The table lists the minimum optical phonon frequency, formation energy and maximum zone-centre phonon frequency without LO shift of 19 crystals that contain aluminium, calculated with PET-MAD-S 1.6 in UPET.

| crystal | min. optical phonon at Γ (cm⁻¹) | formation energy (eV/atom) | max. phonon at Γ, no LO shift (cm⁻¹) |
|---|---|---|---|
| Al5P3N2 (R3m) | 83 | -0.7386 | 725.5 |
| BaAlSi (P-6m2) | 128 | -0.4796 | 417.8 |
| AlGaAu (R-3m) | 46 | -0.3518 | 261.1 |
| AlInBAs3 (Cm) | 77 | -0.2013 | 591.0 |
| Nb6AlPb (Pm-3) | 89 | -0.1086 | 280.4 |
| AlCuSn2P4 (I-4) | 89 | -0.2720 | 414.8 |
| Ca3Al (Fm-3m) | 123 | -0.0671 | 199.6 |
| Al2GaSb2P (Cm) | 66 | -0.3485 | 400.4 |
| Y3Al2InN6 (P3m1) | 52 | -1.2588 | 809.5 |
| LuAlGa2S6 (R3) | 71 | -1.1651 | 367.1 |
| Al2Ga3As3N2 (Imm2) | 82 | -0.4417 | 698.0 |
| AlCuAg (Imma) | -83 | 0.1353 | 325.1 |
| Ti3NbAl2N2 (P3m1) | 101 | -1.1898 | 596.5 |
| YAl2InN4 (I-4m2) | -300 | -0.9894 | 661.1 |
| AlGa4N5 (R-3m) | 100 | -0.4562 | 708.6 |
| AlGa4N5 (R3m) | 92 | -0.8652 | 786.1 |
| AlIn3Sb3As (R3m) | 40 | -0.2666 | 304.1 |
| AlIn2SbAs2 (I-4m2) | 47 | -0.3643 | 337.8 |
| ScAl2GaN4 (P3m1) | 97 | -1.4130 | 804.5 |

Where the maximum zone-centre phonon frequency without LO shift is higher, the formation energy is usually lower. Al2Ga3As3N2 and LuAlGa2S6 run against this tendency: Al2Ga3As3N2 has the higher maximum zone-centre phonon frequency without LO shift (698.0 cm⁻¹ against 367.1 cm⁻¹), yet its formation energy is higher, -0.4417 eV/atom against -1.1651 eV/atom. AlInBAs3 is a further exception. Its maximum zone-centre phonon frequency without LO shift is higher than that of AlIn2SbAs2 (591.0 cm⁻¹ against 337.8 cm⁻¹), yet its formation energy is higher than that of AlIn2SbAs2 (-0.2013 eV/atom against -0.3643 eV/atom). AlInBAs3 and Ti3NbAl2N2 have nearly the same maximum zone-centre phonon frequency without LO shift, 591.0 cm⁻¹ and 596.5 cm⁻¹, but clearly different formation energies: -0.2013 eV/atom and -1.1898 eV/atom. The formation energy ranges from -1.4130 eV/atom for ScAl2GaN4 to 0.1353 eV/atom for AlCuAg. The table reports imaginary phonon frequencies as negative numbers. Where one appears, the structure is not stable in this form.